The following data cover 12 point defects in crystals that contain phosphorus. For each crystal they give the outward shift of the neighbours, maximum shift of a host atom and defect formation energy, calculated with MACE-MPA-0 in MACE 0.3.16.

<table>
<tr><th>crystal</th><th>crystal structure</th><th>defect</th><th>mean outward shift of neighbours (Å)</th><th>max. shift of a host atom (Å)</th><th>defect formation energy (eV)</th></tr>
<tr><td>Al4PN3</td><td>P3m1</td><td>Al vacancy (site 4 of 4), cell of 31 atoms</td><td>0.2</td><td>0.50</td><td>3.73</td></tr>
<tr><td>Al2GaIn2P5</td><td>R3m</td><td>Al vacancy (site 2 of 2), cell of 29 atoms</td><td>−0.1</td><td>0.24</td><td>3.70</td></tr>
<tr><td>Al3GaInP5</td><td>R3m</td><td>P vacancy (site 2 of 5), cell of 29 atoms</td><td>−0.3</td><td>0.42</td><td>3.62</td></tr>
<tr><td>Al4SbAs2P</td><td>Pm</td><td>As vacancy (site 1 of 2), cell of 31 atoms</td><td>−0.4</td><td>0.51</td><td>3.13</td></tr>
<tr><td>AlGaAsP</td><td>Pmm2</td><td>As vacancy, cell of 31 atoms</td><td>−0.4</td><td>0.47</td><td>2.96</td></tr>
<tr><td>Al2Ga3As4P</td><td>R3m</td><td>P-on-Al antisite (next to 1 As and 3 P), cell of 30 atoms</td><td>0.0</td><td>0.07</td><td>2.51</td></tr>
<tr><td>ZrCuSiP</td><td>P4/nmm</td><td>P vacancy, cell of 31 atoms</td><td>0.0</td><td>0.11</td><td>2.50</td></tr>
<tr><td>BP</td><td>Imm2</td><td>B vacancy, −1.2% biaxial strain in the (110) plane, cell of 31 atoms</td><td>−0.1</td><td>0.13</td><td>2.26</td></tr>
<tr><td>Al2Ga6AsP7</td><td>P3m1</td><td>P-on-Ga antisite (site 2 of 6), cell of 48 atoms</td><td>−0.1</td><td>0.13</td><td>2.13</td></tr>
<tr><td>InPt5P</td><td>P4/mmm</td><td>In-on-P antisite, cell of 28 atoms</td><td>0.1</td><td>0.15</td><td>2.02</td></tr>
<tr><td>SrCaPBr</td><td>P4/mmm</td><td>Ca-on-Sr antisite, cell of 32 atoms</td><td>−0.1</td><td>0.06</td><td>0.05</td></tr>
<tr><td>AlGa2InP4</td><td>P-4m2</td><td>Ga-on-In antisite, cell of 32 atoms</td><td>−0.1</td><td>0.13</td><td>−0.40</td></tr>
</table>

- In most cases, a larger maximum shift of a host atom goes with a higher defect formation energy.
- A counterexample is found in the In-on-P antisite in InPt5P and the P-on-Al antisite in Al2Ga3As4P. With 0.15 Å against 0.07 Å, the In-on-P antisite in InPt5P has the larger maximum shift of a host atom. With 2.02 eV against 2.51 eV, its defect formation energy is still lower than that of the P-on-Al antisite in Al2Ga3As4P.
- The tendency also fails for the As vacancy in Al4SbAs2P and the Al vacancy in Al2GaIn2P5. Of the two, the As vacancy in Al4SbAs2P has the larger maximum shift of a host atom, at 0.51 Å, while the Al vacancy in Al2GaIn2P5 has 0.24 Å. The defect formation energy of the As vacancy in Al4SbAs2P, at 3.13 eV, is lower than that of the Al vacancy in Al2GaIn2P5, at 3.70 eV.
- Of the crystals listed, the Al vacancy in Al4PN3 has the highest defect formation energy, at 3.73 eV. The lowest defect formation energy belongs to the Ga-on-In antisite in AlGa2InP4, at −0.40 eV.

All defects considered here carry no charge. Atoms are exchanged with the pure elements in computing their energies.